### The distance to the site's neighbours and change in volume per atom of point defects in crystals that contain nitrogen

None of the values in this table are measured. The distance to the site's neighbours and change in volume per atom of these 10 point defects in crystals that contain nitrogen come from GFN1-xTB calculations carried out in tblite 0.8.0.

| crystal | crystal structure | defect | mean distance to neighbours (Å) | change in volume (%) |
|---|---|---|---|---|
| B2PN | P-4m2 | 25% Si | 2.100 | 14.178 |
| Ti7C3N4 | R3m | 25% S | 2.519 | 8.996 |
| Ti6CN5 | C2/m | P-doped, cell of 24 atoms | 2.330 | 5.553 |
| Ti2CN | R-3m | 25% Zr | 2.219 | 4.596 |
| Ga3InN4 | Amm2 | 16.7% Pb, −0.5% biaxial strain in the (010) plane | 2.200 | 3.546 |
| Ti3CN2 | C2/m | As-doped, cell of 36 atoms | 2.385 | 2.561 |
| GaN | wurtzite | Sb-doped, +0.75% biaxial strain in the (0001) plane, cell of 36 atoms | 2.250 | 1.193 |
| Ti4CN3 | P4/mmm | O-doped, cell of 32 atoms | 2.167 | 0.475 |
| In6As3P2N | P3m1 | 16.7% Ge | 2.678 | 0.165 |
| TiN | rock salt | Re-doped, cell of 32 atoms | 2.226 | -1.293 |

Sorting the table by distance to the site's neighbours does not put the change in volume per atom in any recognisable order. The distance to the site's neighbours runs from 2.100 Å for B2PN with 25% Si up to 2.678 Å for In6As3P2N with 16.7% Ge.